Each of the 14 point defects in crystals that contain yttrium in this table has its maximum atomic spin moment and maximum gap near the Fermi level given, calculated with PBEsol in CP2K 2026.2. The geometries come from an earlier relaxation with r2SCAN, not from the method used for the values.

```
crystal    crystal structure                        defect  max. spin moment of an atom (μB)  max. gap near the Fermi level (eV)
LuYTa2O8                  C2                       6.25% F                              0.80                                3.48
YScInN3                   Cm     C-doped, cell of 24 atoms                              0.40                                0.56
YCuO2                   R-3m    Ti-doped, cell of 28 atoms                              0.93                                2.04
Y2ZnNiO6                 R-3    Al-doped, cell of 40 atoms                              0.26                                0.77
YAsO4                 I4_1/a    Ca-doped, cell of 24 atoms                              0.10                                3.87
YAlO3                    R32                       16.7% N                              0.79                                2.60
YClO                  P4/nmm   Y vacancy, cell of 23 atoms                              0.61                                4.17
Cs2LiYCl6              Fm-3m  Cl vacancy, cell of 29 atoms                              0.71                                3.84
YGa2InN4                 I-4    Ca-doped, cell of 32 atoms                              0.24                                0.97
YScO3                 P2_1/m   Y vacancy, cell of 29 atoms                              0.44                                2.66
YNbO4                   C2/c                       6.25% N                              0.76                                2.44
Y2TaNbO8                  C2     P-doped, cell of 24 atoms                              0.74                                1.41
Y3TaO7                  Cmcm    Mo-doped, cell of 44 atoms                              0.91                                1.93
Cs2NaYF6               Fm-3m                       16.7% S                              0.97                                3.75
```

Knowing the maximum gap near the Fermi level of a crystal in this table tells us little about its maximum atomic spin moment. The maximum gap near the Fermi level ranges from 0.56 eV for C-doped YScInN3 up to 4.17 eV for the Y vacancy in YClO.